# Crystals that contain oxygen: static permittivity, birefringence and mean nearest-neighbour distance

I calculated the static permittivity, birefringence and mean nearest-neighbour distance of 10 crystals that contain oxygen with PBE, using VASP, and the table lists the results.

| crystal | structure | static relative permittivity | birefringence, extraordinary less ordinary index | mean nearest-neighbour distance (Å) |
|---|---|---|---|---|
| AlGaAg2O4 | P-3m1 | 11.1 | −0.0846 | 2.017 |
| KLiNb2O6 | R3 | 39.1 | −0.1418 | 1.989 |
| RbTaO3 | P4mm | 167.6 | −0.1968 | 2.110 |
| Sr2ZrTiO6 | P4mm | 60.1 | −0.0917 | 2.094 |
| MgIn4CdO8 | F-43m | 10.6 | 0.0000 | 2.159 |
| Sc3GaO6 | R-3 | 18.7 | −0.1104 | 2.032 |
| LiO | P6_3/mmc | 10.1 | 0.3350 | 1.808 |
| NaLiTa2O6 | R3 | 49.8 | −0.0045 | 2.001 |
| SiO2 | fluorite | 43.4 | 0.0000 | 1.984 |
| KLiSO4 | P6_3 | 5.9 | 0.0013 | 1.754 |

I find the highest static permittivity for RbTaO3 and the lowest for KLiSO4, at 167.6 and 5.9 respectively. On the whole, the birefringence is lower where the static permittivity is higher. The tendency does not hold for NaLiTa2O6 and Sc3GaO6: with 49.8 the static permittivity of NaLiTa2O6 is higher than the 18.7 of Sc3GaO6, while the birefringence of NaLiTa2O6, -0.0045, is higher than that of Sc3GaO6, -0.1104. I cannot tell from these calculations whether every one of these crystals can be made. Some are known only on paper.